Crystals that contain strontium: computed longitudinal speed of sound, volume per atom and shear modulus

Listed here are the longitudinal speed of sound, volume per atom and shear modulus of 9 crystals that contain strontium. All values were obtained from SevenNet-l3i5 calculations run in SevenNet.

| crystal | structure | longitudinal speed of sound (km/s) | volume per atom (Å³) | shear modulus (GPa) |
|---|---|---|---|---|
| Sr2PtSeO6 | C2/m | 3.903 | 15.4 | 23.7 |
| SrCaW2O8 | I-4 | 4.096 | 14.5 | 26.1 |
| Sr2AgAuO4 | C2/m | 4.050 | 16.3 | 29.5 |
| SrZrNi4Si4 | P4mm | 5.128 | 14.8 | 38.8 |
| SrCaHf2O4F4 | Pm | 5.350 | 13.0 | 51.4 |
| SrRu2PbO6 | Pmn2_1 | 5.490 | 12.7 | 51.9 |
| Sr2ScNbO6 | P4/mmm | 7.130 | 13.8 | 78.5 |
| BaSrHfTiO6 | Pmmm | 6.591 | 13.6 | 95.5 |
| Sr2NbAlO6 | P4/mmm | 7.485 | 12.5 | 97.1 |

Where a crystal has a higher shear modulus than another, its longitudinal speed of sound is in most cases higher as well. An exception is found for Sr2AgAuO4 and SrCaW2O8: Sr2AgAuO4 has the higher shear modulus of the two (29.5 GPa against 26.1 GPa), yet its longitudinal speed of sound is lower (4.050 km/s against 4.096 km/s). Of all entries, Sr2NbAlO6 has the highest longitudinal speed of sound, at 7.485 km/s, while Sr2PtSeO6 has the lowest longitudinal speed of sound, at 3.903 km/s.